# Screening crystals of space group C2/m by mean nearest-neighbour distance and density

The table below lists the mean nearest-neighbour distance and density of 20 crystals of space group C2/m, calculated with MACE-MPA-0+D3(BJ) in MACE. Unlike the other columns, the mean atomic mass comes from the formula alone, not from the calculations.

| crystal | mean nearest-neighbour distance (Å) | mean atomic mass (u) | density (g/cm³) |
|---|---|---|---|
| Sc2S3 | 2.4966 | 37.2 | 3.0 |
| CuPH2O2 | 1.5711 | 21.4 | 3.1 |
| CuCl2 | 2.2780 | 44.8 | 3.4 |
| AlSe | 2.4503 | 53.0 | 3.4 |
| NbS2Cl2 | 2.3320 | 45.6 | 3.5 |
| Mg4ZrTiO8 | 1.9965 | 26.0 | 3.8 |
| NbVO5 | 1.8068 | 32.0 | 3.9 |
| Sn2SeS3 | 2.5946 | 68.8 | 5.0 |
| Sc5InN6 | 2.2241 | 35.3 | 5.1 |
| As2Se3 | 2.5390 | 77.4 | 5.3 |
| LiBiI4 | 3.0035 | 120.6 | 5.5 |
| Y6Sc4GaInN12 | 2.2712 | 44.4 | 5.7 |
| GaIn3Cu4O8 | 1.9206 | 49.8 | 6.2 |
| WMoS4 | 2.4042 | 68.0 | 6.3 |
| LaTaO4 | 2.0090 | 64.0 | 6.4 |
| YSc2In3N6 | 2.2704 | 50.6 | 6.7 |
| YScIn2N4 | 2.2930 | 52.4 | 6.9 |
| Ce3ZrO8 | 2.2775 | 53.3 | 6.9 |
| Bi4Se3S3 | 2.8150 | 116.9 | 7.2 |
| Ba2TaBiO6 | 2.1858 | 76.1 | 7.9 |

The mean nearest-neighbour distance ranges from 1.5711 Å for CuPH2O2 to 3.0035 Å for LiBiI4. Sorting the table by mean atomic mass shows the mean nearest-neighbour distance mostly increasing along with it.

Ba2TaBiO6 goes against the trend when set beside Sc2S3. Its mean atomic mass is higher, 76.1 u against 37.2 u, while its mean nearest-neighbour distance is smaller, 2.1858 Å against 2.4966 Å. The same kind of exception appears for LaTaO4 and CuCl2. With 64.0 u, LaTaO4 has a higher mean atomic mass than CuCl2, which has 44.8 u. Even so, the mean nearest-neighbour distance of LaTaO4 (2.0090 Å) is smaller than that of CuCl2 (2.2780 Å).